# Crystals of space group Cm that contain oxygen: maximum atomic spin moments

Calculations with PBE+U in VASP were carried out for 18 crystals of space group Cm that contain oxygen, and the resulting maximum atomic spin moments are tabulated below. The mean atomic mass column follows directly from the formula, not from the calculations.

| crystal | max. spin moment of an atom (μB) | mean atomic mass (u) |
|---|---|---|
| Mn3Al2O6 | 4.50 | 28.6 |
| Cs5RbMn2O5 | 4.43 | 72.3 |
| RbFeSn3O8 | 4.30 | 48.1 |
| Mn5Fe2SbO12 | 4.29 | 35.0 |
| Nb2FeCoO8 | 4.28 | 35.7 |
| RbMnSn3O8 | 3.90 | 48.0 |
| Rb6Fe2O5 | 3.66 | 54.2 |
| NaTi3CoO8 | 2.99 | 27.2 |
| Mg3Cr8CoO16 | 2.94 | 28.7 |
| MgCr4NiO8 | 2.93 | 29.9 |
| MgZn3Cr8O16 | 2.93 | 31.9 |
| K2Co2O3F2 | 2.92 | 31.3 |
| Ba5V3Cr2O15 | 2.86 | 47.3 |
| TiCo4GeO8 | 2.71 | 34.6 |
| Na4Co3O6 | 2.67 | 28.1 |
| NbNi2AsO7 | 1.80 | 36.1 |
| Nb2VNiO8 | 1.78 | 35.3 |
| Ni7BiO12 | 1.45 | 40.6 |

A maximum atomic spin moment of 4.50 μB is calculated for Mn3Al2O6, the largest value in the table. The smallest, 1.45 μB, belongs to Ni7BiO12. The mean atomic mass and the maximum atomic spin moment do not appear to be related in any clear way here. The mean atomic mass of Mn5Fe2SbO12 (35.0 u) is close to that of TiCo4GeO8 (34.6 u), while the maximum atomic spin moment differs markedly: 4.29 μB against 2.71 μB. For the 4 crystals that contain nickel, the maximum atomic spin moment averages 1.99 μB. The remaining crystals average 3.53 μB.